The minimum direct gaps in the following table are calculated values. They were obtained with LDA (VWN) in FLEUR for 9 crystals with the wurtzite structure. The crystal structures were relaxed beforehand with PBEsol, a different method from the one used for these calculations. The column with the mean atomic mass was not calculated in the simulations but taken from the formula of each crystal.

```
crystal  mean atomic mass (u)  minimum direct gap (eV)
MgS                        28                      3.2
BN                         12                      8.2
AlP                        29                      2.3
BeTe                       68                      2.8
MgO                        20                      3.4
GaP                        50                      1.2
AlN                        20                      4.2
BP                         21                      2.7
InP                        73                      0.5
```

With 8.2 eV, the minimum direct gap of BN is the largest in this table. The minimum direct gap of InP, 0.5 eV, is the smallest. As a tendency, a crystal with a larger minimum direct gap has a lower mean atomic mass. Not every pair fits. Take BeTe (minimum direct gap 2.8 eV, mean atomic mass 68 u) and AlP (minimum direct gap 2.3 eV, mean atomic mass 29 u): BeTe has the larger minimum direct gap, yet its mean atomic mass is higher. The series BP 2.7 eV, AlP 2.3 eV, GaP 1.2 eV, InP 0.5 eV replaces one element by the next one down its group, and each replacement lowers the minimum direct gap. The 4 crystals that contain phosphorus have a mean minimum direct gap of 1.7 eV, the others one of 4.4 eV.